Minimum optical phonon frequency and density of crystals that contain tantalum

The table below lists the minimum optical phonon frequency and density of 13 crystals that contain tantalum. All values were calculated with PET-OMat-S using UPET 0.3.1.

```
crystal	min. optical phonon at Γ (cm⁻¹)	density (g/cm³)
Ta2VCN2 (Amm2)	163	11.2
Ta3W (Fm-3m)	129	17.1
TiTaRu2 (P4/mmm)	126	11.7
TaIr (P4/mmm)	118	19.2
TaZn2 (Cmmm)	106	11.0
TaAl6W (P4/mmm)	76	7.0
Ta3Al (Pm-3n)	76	13.4
Na2TaNbP4 (C2/m)	57	4.7
Ta2O5 (Pmmn)	22	7.4
ZrTaCu2 (P4mm)	-48	10.2
TaAl6W (P-6m2)	-107	6.9
TaClF3 (cubic perovskite)	-118	6.6
ZrTaNbN3 (Imm2)	-120	9.9
```

If we compare the density with the minimum optical phonon frequency, we see a general tendency for a higher density to come with a higher minimum optical phonon frequency. We should not read too much into this tendency. For ZrTaNbN3 the density is 9.9 g/cm³ and for Na2TaNbP4 it is 4.7 g/cm³, so ZrTaNbN3 has the higher density. Its minimum optical phonon frequency, however, is lower, at -120 cm⁻¹ against 57 cm⁻¹. The phonon frequencies below follow the usual convention: imaginary frequencies are written as negative numbers. Any negative value therefore tells us that this form of the structure is not stable.